For 8 crystals of space group R3m we compute the Debye temperature and band gap with PBE+D3(BJ), using SIESTA, and collect the results in the table below. Measured band gaps usually exceed those that PBE+D3(BJ) gives.

| crystal | elastic Debye temperature (K) | band gap (eV) |
|---|---|---|
| RbLuAsI | 181.23 | 2.036 |
| MgSiN2 | 736.60 | 1.477 |
| Al2AsP | 446.88 | 1.381 |
| InBSbP | 349.12 | 0.574 |
| Mg2PCl | 271.87 | 0.346 |
| Cd2TeSe | 152.13 | 0.297 |
| InBAsP | 374.86 | 0.208 |
| MgSnN2 | 443.90 | 0.000 |

We find no clear connection between the band gap and the Debye temperature of these crystals. The Debye temperature spans a range from 152.13 K for Cd2TeSe to 736.60 K for MgSiN2.